Gallium-doped crystals and their distance to the site's neighbours, change in volume per atom, substitution energy and maximum gap near the Fermi level

The table below gives the distance to the site's neighbours, change in volume per atom, substitution energy and maximum gap near the Fermi level of 14 gallium-doped crystals. All values come from PBE calculations carried out in VASP.

```
crystal    crystal structure                      defect  mean distance to neighbours (Å)  change in volume (%)  substitution energy (eV)  max. gap near the Fermi level (eV)
Ba2HfTiO6              Fm-3m  Ga-doped, cell of 40 atoms                             2.09                -0.967                       7.2                               2.474
YSc2InN4              I4/mmm  Ga-doped, cell of 32 atoms                             2.34                -0.001                       4.1                               0.858
ScAlIn2O6                 R3  Ga-doped, cell of 40 atoms                             2.03                 0.983                       2.9                               2.394
SiC              zinc blende  Ga-doped, cell of 32 atoms                             2.02                 1.270                       2.5                               1.389
AlN                 P6_3/mmc  Ga-doped, cell of 32 atoms                             2.04                 0.999                       2.4                               2.993
BP                  wurtzite  Ga-doped, cell of 36 atoms                             2.22                 3.623                       1.9                               1.050
Li6ZnO4             P4_2/nmc  Ga-doped, cell of 44 atoms                             1.96                 1.643                       1.2                               3.327
Mg3ZnO4                Pm-3m  Ga-doped, cell of 32 atoms                             2.08                 1.692                       1.1                               1.534
MgZnO2                  C2/m  Ga-doped, cell of 36 atoms                             2.08                 1.454                       0.9                               2.086
HfSiGe2O8               Pmmm  Ga-doped, cell of 36 atoms                             2.02                 0.855                       0.7                               1.677
ZnCdSe2                  R3m  Ga-doped, cell of 28 atoms                             2.50                -0.064                       0.7                               0.583
Si3Ge                   R-3m  Ga-doped, cell of 32 atoms                             2.41                 0.125                       0.5                               0.376
Al5InP6                   Cm  Ga-doped, cell of 24 atoms                             2.39                 0.029                       0.5                               1.669
Al2AsP                 P-4m2  Ga-doped, cell of 32 atoms                             2.44                 0.036                       0.4                               1.270
```

The table shows a general tendency for the maximum gap near the Fermi level to drop as the distance to the site's neighbours grows. Compare Ga-doped Ba2HfTiO6 with Ga-doped SiC. The distance to the site's neighbours of Ga-doped Ba2HfTiO6 is larger (2.09 Å against 2.02 Å), while its maximum gap near the Fermi level is larger (2.474 eV against 1.389 eV).

Consider Ga-doped AlN and Ga-doped HfSiGe2O8. Their distance to the site's neighbours nearly coincides at 2.04 Å and 2.02 Å, while the maximum gap near the Fermi level takes the distinct values 2.993 eV and 1.677 eV. Averaged over the 6 crystals that contain oxygen, the maximum gap near the Fermi level is 2.249 eV. For the rest of the table it is 1.274 eV. The defects are neutral, and their energies refer to atoms exchanged with the pure elements.